We calculate the bulk modulus, maximum zone-centre phonon frequency without LO shift, Young's modulus and minimum optical phonon frequency of 12 crystals of three elements with MACE-MPA-0, using MACE, and collect the values in the table below.

| crystal | structure | bulk modulus (GPa) | max. phonon at Γ, no LO shift (cm⁻¹) | Young's modulus (GPa) | min. optical phonon at Γ (cm⁻¹) |
|---|---|---|---|---|---|
| Al2FeB6 | C2/m | 244.67 | 791 | 228.6 | -74 |
| NbCr2N3 | Immm | 229.31 | 482 | 194.4 | -64 |
| Rh3Pb2Te2 | R-3m | 63.79 | 202 | 80.4 | -29 |
| ScInS2 | R3m | 38.27 | 315 | 54.1 | 45 |
| MgCuO2 | Ama2 | 109.65 | 559 | 59.1 | 50 |
| MgBi2O6 | P-42_1m | 107.97 | 586 | 118.7 | 61 |
| Ta3Co2Cu | P4/mmm | 181.34 | 207 | 143.3 | 62 |
| In3AsP2 | Imm2 | 63.92 | 310 | 69.0 | 64 |
| ThCo2As2 | P4/nmm | 151.15 | 254 | 161.8 | 71 |
| CoNiPd | P3m1 | 188.10 | 253 | 227.3 | 99 |
| Fe3Ni8Pt | C2/m | 215.76 | 279 | 262.7 | 102 |
| WMoB2 | I-4m2 | 417.28 | 604 | 535.5 | 134 |

Where the Young's modulus is higher, the bulk modulus is mostly higher too. Rh3Pb2Te2 and MgCuO2 go against this tendency: Rh3Pb2Te2 has the higher Young's modulus (80.4 GPa against 59.1 GPa), yet its bulk modulus is lower (63.79 GPa against 109.65 GPa). WMoB2 has the highest Young's modulus in the table, 535.5 GPa, and ScInS2 has the lowest, 54.1 GPa. We give imaginary frequencies with a negative sign in the table. A structure with such a frequency is not stable in the form shown.